Formation energy, band gap and mean nearest-neighbour distance for a set of crystals that contain sodium

Here are 11 crystals that contain sodium with their formation energy, band gap and mean nearest-neighbour distance. None of these numbers were measured. They come from PBEsol calculations run in the unnamed plane-wave code.

```
crystal                formation energy (eV/atom)  band gap (eV)  mean nearest-neighbour distance (Å)
NaLaHf2O6 (Imm2)                           −3.281           4.15                                 2.13
NaLiNb2O6 (C2/c)                           −2.557           3.82                                 1.96
Na3LiAgBr2Cl3 (Imm2)                       −1.480           2.67                                 2.75
KNaTa2S6 (P4/mmm)                          −0.967           0.00                                 2.59
Na2SiI5Br (I4mm)                           −0.837           0.18                                 2.73
BaNaBi (P-62m)                             −0.800           0.38                                 3.39
Na4Ag3AuTe2Se2 (Fmm2)                      −0.516           0.00                                 2.87
Na4Zn3HgAs4 (I-42m)                        −0.340           0.00                                 2.73
Na9Pb4 (Cmcm)                              −0.156           0.00                                 3.20
NaGa8Pd (C2/m)                             −0.146           0.00                                 2.59
NaSb (zinc blende)                          0.703           0.00                                 2.97
```

As a rule, the band gap goes down as the formation energy goes up. It is a tendency, not a law. Not every crystal fits. BaNaBi has a higher formation energy than KNaTa2S6, −0.800 eV/atom against −0.967 eV/atom. Yet its band gap is larger, 0.38 eV against 0.00 eV. At the top for formation energy stands NaSb, with 0.703 eV/atom. At the bottom stands NaLaHf2O6, with −3.281 eV/atom.

These are calculated results. They do not show whether all of the crystals can be made, and some of them exist only on paper.